**Density of states near the Fermi level, change in volume per atom and substitution energy of point defects in crystals that contain nitrogen**

The table lists the density of states near the Fermi level, change in volume per atom and substitution energy of 11 point defects in crystals that contain nitrogen, calculated with LDA in Quantum ESPRESSO.

```
crystal	crystal structure	defect	DOS within 0.4 eV of the Fermi level (states/eV per atom)	change in volume (%)	substitution energy (eV)
ZrHfCN	P3m1	Se-doped, cell of 36 atoms	0.3	3.458	4.0
HfNbCN	R3m	Mo-doped, cell of 28 atoms	0.3	-0.913	2.7
TaNbCN	R3m	Cl-doped, cell of 28 atoms	0.4	3.147	2.4
TaNb3CN3	P4mm	W-doped, cell of 32 atoms	0.4	-0.320	2.0
HfN	rock salt	V-doped, cell of 32 atoms	0.3	-1.279	1.9
Al2InAsN2	I-4m2	Fe-doped, cell of 30 atoms	0.3	-2.580	0.9
Nb2Cr2CN	P4mm	Co-doped, cell of 24 atoms	0.6	-0.194	0.7
ZrTiN2	R-3m	Hf-doped, cell of 28 atoms	0.4	-0.234	-0.1
KWN2F	P4/mmm	O-doped, cell of 30 atoms	0.3	-0.231	-0.9
Ta2CN	Pmma	O-doped, cell of 32 atoms	0.4	-0.094	-1.4
Sc2VN3	P-3m1	Hf-doped, cell of 24 atoms	0.3	3.216	-1.5
```

Sorting by density of states near the Fermi level gives no clear order in the substitution energy.

All defects are taken as neutral. The energies refer to exchange of atoms with the pure elements.